**Table of ionisation energy, electron affinity and band gap for films that contain selenium**

Using VASP with optB86b-vdW, ionisation energy, electron affinity and band gap were computed for 7 films that contain selenium, and these values make up the table below. Before these calculations, all structures were relaxed with a different method, PBE.

```
crystal              crystal structure                     film  ionisation energy (eV)  electron affinity (eV)  band gap (eV)
Cd2SeS(11-20)                     R-3m                    8.0 Å                    5.34                     5.2          0.195
In2CdSe4(101)                    I-42m                   10.6 Å                    5.88                     4.9          0.951
Bi2Se3(100)                       Pnma                    5.8 Å                    5.67                     4.7          1.002
Li5Ga5Te8Se2(11-20)                  –  11 Å, Se at the surface                    5.34                     4.7          0.676
BiSbSe3(100)                      Pnma                   17.4 Å                    5.47                     4.6          0.896
GaCuSe2(110)                     I-42d                   10.1 Å                    5.32                     4.5          0.862
Sc2GeTe3Se(100)                   Imm2                   14.5 Å                    4.91                     4.4          0.516
```

As a rule, though not without exceptions, a higher ionisation energy goes together with a larger band gap in this table. Against the tendency, Cd2SeS(11-20) combines a higher ionisation energy than GaCuSe2(110) (5.34 eV against 5.32 eV) with a band gap that is smaller (0.195 eV against 0.862 eV). Both Cd2SeS(11-20) and GaCuSe2(110) have close values of ionisation energy (5.34 eV and 5.32 eV), yet Cd2SeS(11-20) has a band gap of 0.195 eV and GaCuSe2(110) one of 0.862 eV.